For 18 crystals that contain silicon, the densities of states near the Fermi level listed here were calculated with SCAN, using GPAW 26.7.0. Before these calculations, the structures were relaxed with another method, PBE. As for the mean atomic mass, it follows from the formula and involves no calculation.

| crystal | structure | mean atomic mass (u) | DOS within 0.2 eV of the Fermi level (states/eV per atom) |
|---|---|---|---|
| PdPtSi | half-Heusler | 109.9 | 0.446 |
| HfSi | Pnma | 103.3 | 0.213 |
| SiGe2Pb | R3m | 95.1 | 0.141 |
| WSiGe | I4mm | 94.9 | 0.098 |
| YRh2ReSi2 | Cmmm | 89.5 | 0.656 |
| YRu2ReSi2 | Cmmm | 88.9 | 0.756 |
| BaSi | Cmcm | 82.7 | 0.260 |
| Zr3Ru2WSi3 | Amm2 | 82.7 | 0.350 |
| WSi2 | I4/mmm | 80.0 | 0.061 |
| YFe2ReSi2 | Cmmm | 73.8 | 0.557 |
| LaCo2SiGe | I4mm | 71.5 | 0.591 |
| SiGe2C | P3m1 | 46.3 | 0.123 |
| Si2GeC | P-4m2 | 35.2 | 0.169 |
| Si2GeC | P3m1 | 35.2 | 0.209 |
| TiSi2 | Cmcm | 34.7 | 0.249 |
| Si3GeC2 | I-4m2 | 30.2 | 0.192 |
| MgSi3 | P-6m2 | 27.1 | 0.376 |
| SiC | NiAs type | 20.0 | 0.100 |

Within this set, knowing the mean atomic mass gives no clear indication of the density of states near the Fermi level. These calculations leave open whether all of the crystals can be made. Some of them exist only on paper.